Numerical results for crystals that contain zirconium: formation energy and mean nearest-neighbour distance

For 10 crystals that contain zirconium, the formation energy and mean nearest-neighbour distance were calculated with r2SCAN, using VASP 6.6.1, and are listed below.

```
crystal            formation energy (eV/atom)  mean nearest-neighbour distance (Å)
Zr2HfNbO8 (Cm)                         −3.503                                 2.05
BaCaZrHfO6 (I-4)                       −3.650                                 2.19
Sr2ZrHfO6 (Pmm2)                       −3.657                                 2.20
Zr3Nb3C4 (P3m1)                        −0.654                                 2.22
ZrHf2CN2 (Pm)                          −1.763                                 2.27
Zr7HfC3N5 (Cm)                         −1.700                                 2.29
Zr2TeC (P6_3/mmc)                      −1.090                                 2.52
ZrV3Rh12 (Im-3m)                       −0.489                                 2.65
ZrHfV4 (F-43m)                          0.067                                 2.73
ZrHf3Al12 (Amm2)                       −0.464                                 2.81
```

Ordering the crystals by mean nearest-neighbour distance shows that the formation energy is generally higher where the mean nearest-neighbour distance is larger. Sr2ZrHfO6 and Zr2HfNbO8 depart from this tendency. The mean nearest-neighbour distance of Sr2ZrHfO6 is larger (2.20 Å against 2.05 Å), but its formation energy is lower (−3.657 eV/atom against −3.503 eV/atom).

The comparison of Zr7HfC3N5 with Zr3Nb3C4 gives a further exception. Although the mean nearest-neighbour distance of Zr7HfC3N5 is larger (2.29 Å against 2.22 Å), its formation energy is lower than that of Zr3Nb3C4 (−1.700 eV/atom against −0.654 eV/atom). The formation energy is highest for ZrHfV4, at 0.067 eV/atom, and lowest for Sr2ZrHfO6, at −3.657 eV/atom.